# Crystals of three elements: maximum atomic spin moments

We ran LDA calculations in the unnamed code for 14 crystals of three elements. The table shows the resulting maximum atomic spin moments. The column for mean atomic mass comes from the formula alone.

```
crystal            mean atomic mass (u)  max. spin moment of an atom (μB)
TaVO4 (Cmmm)                       49.3                               1.3
Mn3ZnGe2 (P6/mmm)                  62.6                               0.0
CrFe3Ge8 (C222)                    66.7                               1.1
TaRuO4 (Cmmm)                      57.7                               0.0
LiCo2O4 (spinel)                   27.0                               0.4
FeCu3Se4 (P-43m)                   70.3                               2.5
MnNiS2 (Fd-3m)                     44.4                               3.1
Al3Fe2Ni3 (Amm2)                   46.1                               2.3
FeNiS2 (Fd-3m)                     44.7                               2.3
EuTiO3 (I4/mcm)                    49.6                               6.5
CuRhF8 (Imm2)                      31.8                               0.8
TiAl2Ni (Heusler)                  40.1                               0.0
MnPt6O8 (Fm-3m)                    90.2                               2.3
Al3Fe4Ni (Cmmm)                    45.4                               0.2
```

In these crystals, maximum atomic spin moment and mean atomic mass do not appear to be related in any clear way.